Computed density of states near the Fermi level, surface energy and work function for films that contain hafnium

The table below lists the density of states near the Fermi level, surface energy and work function of 10 films that contain hafnium, calculated with PBEsol in Quantum ESPRESSO 7.5.

| crystal | crystal structure | film | DOS within 0.2 eV of the Fermi level (states/eV per atom) | surface energy (J/m²) | work function (eV) |
|---|---|---|---|---|---|
| HfTiC(010) | Cmmm | 7.6 Å | 0.90 | 2.7 | 3.5 |
| HfTaO4(101) | P4/mmm | 8.6 Å | 0.70 | 1.1 | 3.3 |
| HfPtSi2(010) | Pmc2_1 | 6.8 Å | 0.68 | 2.6 | 3.5 |
| HfTiSi4(110) | F222 | 8.4 Å | 0.61 | 2.4 | 4.2 |
| HfAs(11-20) | P6_3/mmc | 7.5 Å | 0.54 | 1.6 | 4.2 |
| ZrHfTi2N4(100) | I4/mmm | 8.8 Å | 0.48 | 1.5 | 2.4 |
| Zr2Hf3N5(010) | Immm | 6.8 Å | 0.41 | 1.7 | 2.2 |
| ZrHfN2(10-10) | R-3m | 4.6 Å | 0.41 | 2.9 | 3.9 |
| ZrHf4C5(100) | C2/m | 14.1 Å | 0.39 | 4.3 | 3.9 |
| HfTi2N3(110) | I4/mmm | 6.5 Å | 0.36 | 1.5 | 2.6 |

Among these crystals, HfTi2N3(110) has the lowest density of states near the Fermi level (0.36 states/eV per atom) and HfTiC(010) the highest (0.90 states/eV per atom). The work function does not follow the density of states near the Fermi level in any clear way here. Averaged over the 4 crystals that contain nitrogen, the density of states near the Fermi level is 0.41 states/eV per atom. The remaining crystals average 0.64 states/eV per atom.